For 11 sulfur vacancies, outward shift of the neighbours, maximum shift of a host atom and gap between filled and empty levels were calculated with VASP at the PBE level, and the results are collected below.

| crystal | crystal structure | defect | mean outward shift of neighbours (Å) | max. shift of a host atom (Å) | gap between filled and empty levels (eV) |
|---|---|---|---|---|---|
| Zn5CdSeS5 | P3m1 | S vacancy (site 1 of 5), cell of 35 atoms | −0.056 | 0.74 | 1.39 |
| Al5AgS8 | F-43m | S vacancy (next to 4 Al), cell of 27 atoms | 0.032 | 0.48 | 1.21 |
| Sc2ZnS4 | spinel | S vacancy, cell of 27 atoms | −0.234 | 1.27 | 0.93 |
| ZnIn2S4 | spinel | S vacancy, cell of 27 atoms | 0.026 | 1.30 | 0.72 |
| In2CdS4 | spinel | S vacancy, cell of 27 atoms | −0.230 | 1.27 | 0.61 |
| MgPb2Se2S | P-3m1 | S vacancy, cell of 23 atoms | −0.075 | 0.08 | 0.61 |
| MgSn2Se2S | P-3m1 | S vacancy, cell of 23 atoms | −0.090 | 0.09 | 0.42 |
| Sn2SeS3 | Imm2 | S vacancy (site 2 of 3), cell of 23 atoms | 0.122 | 0.46 | 0.39 |
| La2SO2 | P-3m1 | S vacancy, cell of 29 atoms | −0.004 | 0.02 | 0.32 |
| Pb4TeSeS2 | P2/m | S vacancy (site 2 of 2), cell of 31 atoms | −0.011 | 0.04 | 0.00 |
| Sn4Te2SeS | P2/m | S vacancy, −1.5% biaxial strain in the (001) plane, cell of 31 atoms | −0.057 | 0.09 | 0.00 |

For maximum shift of a host atom, the range runs from 0.02 Å for the S vacancy in La2SO2 up to 1.30 Å for the S vacancy in ZnIn2S4. Looking across the table, maximum shift of a host atom and gap between filled and empty levels tend to rise together, although the trend is not strict. For the S vacancy in ZnIn2S4 and the S vacancy in Zn5CdSeS5, things go the other way: the S vacancy in ZnIn2S4 leads in maximum shift of a host atom with 1.30 Å against 0.74 Å, but its gap between filled and empty levels is smaller, at 0.72 eV compared with 1.39 eV. One more exception appears for the S vacancy in In2CdS4 and the S vacancy in Al5AgS8. Even though the S vacancy in In2CdS4 has the larger maximum shift of a host atom, 1.27 Å versus 0.48 Å for the S vacancy in Al5AgS8, the gap between filled and empty levels of the S vacancy in In2CdS4 is smaller, with 0.61 eV versus 1.21 eV.